Electron affinity, minimum direct gap and ionisation energy in a set of sheets that contain germanium

Using VASP at the r2SCAN+rVV10 level, I obtained the electron affinity, minimum direct gap and ionisation energy for 10 sheets that contain germanium, as tabulated below. The structures used here had been relaxed beforehand with PBE+D3(BJ), a different method.

| crystal | form | electron affinity (eV) | minimum direct gap (eV) | ionisation energy (eV) |
|---|---|---|---|---|
| GeSn2Se6 | single layer | 5.51 | 0.60 | 6.1 |
| GeSnS4 | 3 layers | 5.65 | 1.36 | 6.8 |
| GeSn3Se8 | 2 layers | 5.66 | 0.63 | 6.2 |
| CdGeI4 | 3 layers | 3.87 | 2.59 | 6.1 |
| GeAsSe | single layer | 3.73 | 2.25 | 5.9 |
| GeP | 3 layers | 4.25 | 0.99 | 5.0 |
| SiGe2P3 | single layer | 3.90 | 2.07 | 5.9 |
| NaGeI3 | 2 layers | 3.32 | 2.94 | 6.2 |
| GeSnSe4 | 2 layers | 5.68 | 0.52 | 6.0 |
| GeS2 | 4 layers | 4.40 | 1.75 | 5.9 |

In general, the minimum direct gap is smaller where the electron affinity is larger, although the trend is not strict. An exception: GeSnS4 has a larger electron affinity than GeSn2Se6 (5.65 eV against 5.51 eV), yet its minimum direct gap of 1.36 eV is larger than the 0.60 eV of GeSn2Se6. At the upper end of the minimum direct gap values lies NaGeI3 with 2.94 eV. At the lower end lies GeSnSe4 with 0.52 eV. The 4 crystals that contain tin have a mean minimum direct gap of 0.78 eV, against 2.10 eV for the rest.